The band gap, electron affinity and ionisation energy tabulated here were calculated for 9 sheets that contain chlorine. The calculations used PBEsol+D3(BJ) and were run in GPAW 26.7.0. The geometries used here are not relaxed with the same method as the properties. They come from an earlier relaxation with PBE+D3(BJ).

```
crystal	form	band gap (eV)	electron affinity (eV)	ionisation energy (eV)
CaCdCl4	single layer	4.0	4.04	8.1
MgCdCl4	single layer	4.1	3.82	7.9
MgZnCl4	3 layers	4.2	3.66	7.9
ZnCdCl4	single layer	4.1	3.76	7.9
ZnCd2Cl6	2 layers	3.7	4.16	7.9
Cd2HgCl6	2 layers	2.7	4.94	7.7
BiClO	single layer	2.7	4.78	7.4
LiBiCl4	single layer	2.8	4.65	7.4
GaTeCl	single layer	2.4	3.95	6.3
```

The largest electron affinity in the table belongs to Cd2HgCl6 (4.94 eV). The smallest electron affinity belongs to MgZnCl4 (3.66 eV). Taken as a whole, the table suggests that a smaller electron affinity usually accompanies a larger band gap. An exception is LiBiCl4 compared with GaTeCl: although the band gap of LiBiCl4 is larger (2.8 eV against 2.4 eV), its electron affinity is larger (4.65 eV against 3.95 eV). Among the crystals that contain zinc, 3 in all, the mean electron affinity comes to 3.86 eV, whereas the other entries give a mean of 4.36 eV.